C-axis lattice thermal conductivity at 300 K and minimum direct gap for a set of crystals of space group I-4m2

The table below lists the c-axis lattice thermal conductivity at 300 K and minimum direct gap of 20 crystals of space group I-4m2, as calculated with PBEsol in VASP.

```json
[
  {"crystal": "AlB2N3", "c-axis lattice thermal conductivity at 300 K (W/(m K))": 133.8, "minimum direct gap (eV)": 3.432},
  {"crystal": "NbGaO4", "c-axis lattice thermal conductivity at 300 K (W/(m K))": 2.9, "minimum direct gap (eV)": 2.080},
  {"crystal": "Zn3SeS2", "c-axis lattice thermal conductivity at 300 K (W/(m K))": 14.1, "minimum direct gap (eV)": 1.700},
  {"crystal": "Zn2CdS3", "c-axis lattice thermal conductivity at 300 K (W/(m K))": 10.4, "minimum direct gap (eV)": 1.557},
  {"crystal": "MgZn2Te2Se", "c-axis lattice thermal conductivity at 300 K (W/(m K))": 4.8, "minimum direct gap (eV)": 1.352},
  {"crystal": "Mg2Zn2CdTe5", "c-axis lattice thermal conductivity at 300 K (W/(m K))": 3.7, "minimum direct gap (eV)": 1.333},
  {"crystal": "MgCd2SeS2", "c-axis lattice thermal conductivity at 300 K (W/(m K))": 5.1, "minimum direct gap (eV)": 1.315},
  {"crystal": "AlIn2P3", "c-axis lattice thermal conductivity at 300 K (W/(m K))": 23.2, "minimum direct gap (eV)": 1.267},
  {"crystal": "Zn2CdSeS2", "c-axis lattice thermal conductivity at 300 K (W/(m K))": 10.2, "minimum direct gap (eV)": 1.252},
  {"crystal": "ZnCd2S3", "c-axis lattice thermal conductivity at 300 K (W/(m K))": 8.4, "minimum direct gap (eV)": 1.223},
  {"crystal": "Zn2CdTe3", "c-axis lattice thermal conductivity at 300 K (W/(m K))": 4.8, "minimum direct gap (eV)": 0.944},
  {"crystal": "ZnCd2SeS2", "c-axis lattice thermal conductivity at 300 K (W/(m K))": 4.4, "minimum direct gap (eV)": 0.942},
  {"crystal": "Al2BAs3", "c-axis lattice thermal conductivity at 300 K (W/(m K))": 26.4, "minimum direct gap (eV)": 0.818},
  {"crystal": "Al2InSbAs2", "c-axis lattice thermal conductivity at 300 K (W/(m K))": 14.3, "minimum direct gap (eV)": 0.618},
  {"crystal": "Cd3Te2S", "c-axis lattice thermal conductivity at 300 K (W/(m K))": 2.9, "minimum direct gap (eV)": 0.502},
  {"crystal": "Cd2HgS3", "c-axis lattice thermal conductivity at 300 K (W/(m K))": 1.3, "minimum direct gap (eV)": 0.438},
  {"crystal": "Al2GaP2N", "c-axis lattice thermal conductivity at 300 K (W/(m K))": 17.4, "minimum direct gap (eV)": 0.351},
  {"crystal": "Al2In3Sb5", "c-axis lattice thermal conductivity at 300 K (W/(m K))": 5.8, "minimum direct gap (eV)": 0.265},
  {"crystal": "AlGa2In2As5", "c-axis lattice thermal conductivity at 300 K (W/(m K))": 11.0, "minimum direct gap (eV)": 0.245},
  {"crystal": "Si4GeSn", "c-axis lattice thermal conductivity at 300 K (W/(m K))": 16.9, "minimum direct gap (eV)": 0.180}
]
```

No clear tendency links the c-axis lattice thermal conductivity at 300 K with the minimum direct gap in this set of crystals. The c-axis lattice thermal conductivity at 300 K is highest for AlB2N3, which reaches 133.8 W/(m K), and lowest for Cd2HgS3, which has 1.3 W/(m K). The mean c-axis lattice thermal conductivity at 300 K is 33.1 W/(m K) among the 7 crystals that contain aluminium and 6.9 W/(m K) among the rest.